Calculated effective electron mass and minimum direct gap of crystals of space group Cm

This table gives the effective electron mass and minimum direct gap of 6 crystals of space group Cm. The values come from r2SCAN+D3(BJ)-ATM calculations run in the unnamed plane-wave code. The crystal structures had been relaxed with r2SCAN before these calculations. The mean atomic mass is not a result of the calculations. It follows from the formula.

<table>
<tr><th>crystal</th><th>electron mass (mₑ)</th><th>mean atomic mass (u)</th><th>minimum direct gap (eV)</th></tr>
<tr><td>Zn4Cd2Te3S3</td><td>0.1</td><td>80.44</td><td>1.01</td></tr>
<tr><td>In2SiGeO7</td><td>0.3</td><td>40.21</td><td>3.19</td></tr>
<tr><td>Ga2SiGeO7</td><td>0.3</td><td>32.01</td><td>3.57</td></tr>
<tr><td>Al2SiGeO7</td><td>0.5</td><td>24.24</td><td>4.55</td></tr>
<tr><td>La2SiGeO7</td><td>0.5</td><td>44.59</td><td>4.95</td></tr>
<tr><td>Sc2SiGeO7</td><td>2.2</td><td>27.51</td><td>5.18</td></tr>
</table>

The largest value of the minimum direct gap is 5.18 eV, for Sc2SiGeO7. The smallest is 1.01 eV, for Zn4Cd2Te3S3. The effective electron mass and the minimum direct gap tend to rise together. Where the effective electron mass is larger, the minimum direct gap is mostly larger too. In the series Al2SiGeO7 4.55 eV, Ga2SiGeO7 3.57 eV, In2SiGeO7 3.19 eV, only one element changes, moving down its group. The minimum direct gap decreases every time.

These calculations do not tell whether each crystal can be made. A few of them have only been described on paper.